For 12 films that contain phosphorus, electron affinity, ionisation energy and band gap were calculated with HSE06 in the unnamed plane-wave code and are tabulated below. Prior to these runs, each structure was relaxed with r2SCAN.

| crystal | crystal structure | film | electron affinity (eV) | ionisation energy (eV) | band gap (eV) |
|---|---|---|---|---|---|
| Ba2Sr2P2O(100) | I4/mmm | 12.1 Å | 2.084 | 2.4 | 0.35 |
| SrCaCu2P2(11-20) | P-3m1 | 8.0 Å | 2.352 | 3.7 | 1.34 |
| Ga2In3As3P2(11-20) | R3m | 4.1 Å | 3.394 | 5.7 | 2.34 |
| CsCd4P3(11-20) | R-3m | 10.9 Å | 3.475 | 4.3 | 0.80 |
| AlP(10-10) | wurtzite | 13.4 Å | 3.682 | 6.2 | 2.48 |
| Al3GaP2N2(11-20) | P3m1 | 5.2 Å | 3.698 | 5.9 | 2.21 |
| GaIn3P4(010) | Cm | 10.2 Å | 3.907 | 5.6 | 1.73 |
| In6SbAs2P3(10-10) | P31m | 19.5 Å | 4.018 | 5.1 | 1.13 |
| AlInP2(11-20) | R3m | 9.9 Å | 4.128 | 5.9 | 1.74 |
| Sc2BiP(11-20) | P6_3/mmc | 3.8 Å | 4.439 | 5.8 | 1.40 |
| RuPSe(010) | P2_1/c | 5.9 Å | 4.547 | 5.2 | 0.65 |
| RhP2(100) | P2_1/c | 15.8 Å | 5.199 | 5.5 | 0.34 |

With 2.48 eV, AlP(10-10) tops the table in band gap. At the bottom is RhP2(100), with 0.34 eV. A higher ionisation energy mostly goes with a larger band gap. This does not hold for RhP2(100) and SrCaCu2P2(11-20). Although RhP2(100) has the higher ionisation energy (5.5 eV against 3.7 eV), its band gap of 0.34 eV is smaller than the 1.34 eV of SrCaCu2P2(11-20). The ionisation energy of Ga2In3As3P2(11-20) (5.7 eV) is close to that of Sc2BiP(11-20) (5.8 eV), while the band gaps differ clearly (2.34 eV and 1.40 eV).